The table below lists 9 crystals of space group R3m with their volume per atom, effective hole mass and effective electron mass, all calculated with PBEsol in VASP.

```
crystal          volume per atom (Å³)  hole mass (mₑ)  electron mass (mₑ)
Al3GaSbAs3                     24.366           0.158                0.09
Zn4CdSe2S3                     21.568           0.325                0.13
Mg4Zn4Se3S5                    22.050           0.430                0.19
GeSnCO                         14.596           0.541                0.25
Bi3AsS3                        28.502           0.621                1.02
ScAl2GaN4                       9.314           0.680                0.53
TiSi6C7                        10.694           0.813                1.10
MgZn2Ga2O6                     11.115           0.940                0.22
Cs3RbLi2In2Cl12                27.078           1.552                0.72
```

I could not find a consistent link between the volume per atom and the effective hole mass in these data. Of all entries, Bi3AsS3 has the largest volume per atom (28.502 Å³), while the volume per atom of ScAl2GaN4 is smallest (9.314 Å³). Split the table into the 3 crystals that contain sulfur and the others: the mean volume per atom is 24.040 Å³ for the first group and 16.194 Å³ for the second.